Here you will find 9 crystals of four elements, each with its mean nearest-neighbour distance, maximum atomic spin moment and formation energy as calculated in VASP at the PBE level.

| crystal | structure | mean nearest-neighbour distance (Å) | max. spin moment of an atom (μB) | formation energy (eV/atom) |
|---|---|---|---|---|
| HfTi2VO8 | Cm | 1.88 | 0.931 | −2.97 |
| TaNbV2O8 | Imm2 | 1.98 | 1.741 | −2.58 |
| Sr2CuWO6 | I4/m | 2.09 | 0.584 | −2.26 |
| Li2V3MnO8 | P6_3mc | 1.92 | 4.027 | −2.23 |
| Ba2MnHgO4 | P4/mmm | 2.31 | 2.612 | −1.98 |
| ZrRuSn2O6 | R3m | 2.08 | 1.344 | −1.68 |
| YFeAsS | P4/nmm | 2.53 | 1.871 | −0.91 |
| MnFePd9Pt | P3m1 | 2.73 | 3.982 | −0.13 |
| MnZnAl9Mo | P-6m2 | 2.64 | 1.577 | −0.04 |

In general, where the formation energy is higher, the mean nearest-neighbour distance is larger too, with some exceptions. Li2V3MnO8 and TaNbV2O8 go against this: Li2V3MnO8 has a formation energy of −2.23 eV/atom and TaNbV2O8 one of −2.58 eV/atom, but the mean nearest-neighbour distance is 1.92 Å for Li2V3MnO8 and 1.98 Å for TaNbV2O8, so that of Li2V3MnO8 is smaller.

Of all the crystals listed, MnZnAl9Mo comes out with the highest formation energy (−0.04 eV/atom), while HfTi2VO8 has the lowest (−2.97 eV/atom). Splitting the table helps here: 6 crystals contain oxygen, with a mean formation energy of −2.28 eV/atom, against −0.36 eV/atom for the others.